## Computed gap between filled and empty levels and outward shift of the neighbours of point defects in crystals that contain sulfur

The table below lists 11 point defects in crystals that contain sulfur with their gap between filled and empty levels and outward shift of the neighbours. All of these values come from PBE calculations run in GPAW.

| crystal | crystal structure | defect | gap between filled and empty levels (eV) | mean outward shift of neighbours (Å) |
|---|---|---|---|---|
| AgBiS2 | R-3m | Ag-on-Bi antisite, cell of 28 atoms | 0.00 | -0.05 |
| MgPb2SeS2 | Immm | Pb vacancy, cell of 29 atoms | 0.00 | 0.09 |
| NaYS2 | R-3m | Y-on-Na antisite, cell of 28 atoms | 0.00 | -0.12 |
| HfSeS | – | Hf vacancy, sheet, cell of 35 atoms | 0.06 | 0.15 |
| Pb2SeS | R-3m | S-on-Pb antisite, cell of 28 atoms | 0.30 | 0.01 |
| WMoS4 | – | S-on-Mo antisite, sheet, cell of 36 atoms | 0.41 | 0.07 |
| Mg2SnPb3S6 | P3m1 | Mg vacancy (site 1 of 2), cell of 35 atoms | 0.49 | 0.21 |
| Ge2TeS | Cm | Te-on-S antisite, cell of 36 atoms | 0.55 | 0.19 |
| GeS | – | S-on-Ge antisite, sheet, cell of 32 atoms | 1.44 | 0.18 |
| CdZnS2 | P3m1 | S vacancy (next to 3 Cd and 1 Zn), cell of 35 atoms | 1.75 | -0.27 |
| SiS2 | I-42d | Si vacancy, cell of 29 atoms | 2.22 | -0.49 |

The outward shift of the neighbours spans from -0.49 Å for the Si vacancy in SiS2 up to 0.21 Å for the Mg vacancy in Mg2SnPb3S6. The outward shift of the neighbours and the gap between filled and empty levels seem unrelated for these crystals, at least in any way the table makes clear.